For 8 films that contain tin, the electron affinity, band gap and ionisation energy given here were computed at the HSE06@PBE level using GPAW. Before these calculations, all structures were relaxed with PBE.

```
crystal         crystal structure                    film  electron affinity (eV)  band gap (eV)  ionisation energy (eV)
SnCO4(100)                    I-4                   7.3 Å                   5.218          4.178                    9.40
ZnSnO3(10-11)                 R-3                   8.8 Å                   5.548          2.694                    8.24
CsKSnCl6(110)               F-43m                   3.7 Å                   3.806          4.311                    8.12
SnSe2(001)                  Fd-3m                  11.1 Å                   5.279          0.887                    6.17
Mg2ZnSnO4(001)                  –  9 Å, Sn at the surface                   2.527          3.243                    5.77
MgSn2O3(010)               P2_1/m                   4.0 Å                   2.160          3.442                    5.60
SiSn(10-10)              wurtzite         7.4 Å, H-capped                   3.376          1.573                    4.95
SrSnSe2(11-20)               R-3m                   4.4 Å                   2.200          2.686                    4.89
```

The ionisation energies and electron affinities broadly follow each other: where the ionisation energy is higher, the electron affinity is mostly larger too. SnCO4(100) and ZnSnO3(10-11) run counter to this tendency. SnCO4(100) has the higher ionisation energy of the two, 9.40 eV against 8.24 eV, but a smaller electron affinity, 5.218 eV against 5.548 eV. For ZnSnO3(10-11) the ionisation energy is 8.24 eV and the electron affinity 5.548 eV. For CsKSnCl6(110) the values are 8.12 eV and 3.806 eV, so only the electron affinity differs appreciably. Of all entries, SnCO4(100) shows the highest ionisation energy (9.40 eV). At the other end stands SrSnSe2(11-20), with 4.89 eV.